The table below gives the mean nearest-neighbour distance, minimum direct gap, effective electron mass and effective hole mass of 8 crystals that contain antimony, as calculated with PBEsol+D3(BJ) in GPAW 26.7.0.

| crystal | mean nearest-neighbour distance (Å) | minimum direct gap (eV) | electron mass (mₑ) | hole mass (mₑ) |
|---|---|---|---|---|
| AlGa2Sb3 (P3m1) | 2.62 | 0.48 | 0.036 | 0.083 |
| Al3Sb2As (P3m1) | 2.54 | 0.53 | 0.117 | 0.203 |
| Al2SbAs (R3m) | 2.49 | 0.57 | 0.113 | 0.209 |
| CaMg2Sb2 (P-3m1) | 2.88 | 1.44 | 0.297 | 0.212 |
| Al3SbAsP (P3m1) | 2.43 | 0.77 | 0.320 | 0.254 |
| Al4SbAsP2 (Amm2) | 2.41 | 0.52 | 0.271 | 0.263 |
| B3SbAsP (P3m1) | 2.03 | 1.64 | 0.311 | 0.268 |
| Cs2AgSbCl6 (Fm-3m) | 2.82 | 2.24 | 0.350 | 0.337 |

The effective electron mass ranges from 0.036 mₑ for AlGa2Sb3 to 0.350 mₑ for Cs2AgSbCl6. Taken as a whole, the table shows a larger effective electron mass for crystals whose effective hole mass is larger. The tendency does not hold for Al2SbAs and Al3Sb2As. With an effective hole mass of 0.209 mₑ, Al2SbAs lies above Al3Sb2As at 0.203 mₑ, yet the effective electron mass of Al2SbAs is smaller, with 0.113 mₑ against 0.117 mₑ. Averaged over the 5 crystals that contain aluminium, the effective electron mass amounts to 0.171 mₑ. For the others, the average is 0.319 mₑ. Although the effective hole mass of Al2SbAs (0.209 mₑ) is close to that of CaMg2Sb2 (0.212 mₑ), their effective electron masses differ markedly: 0.113 mₑ against 0.297 mₑ.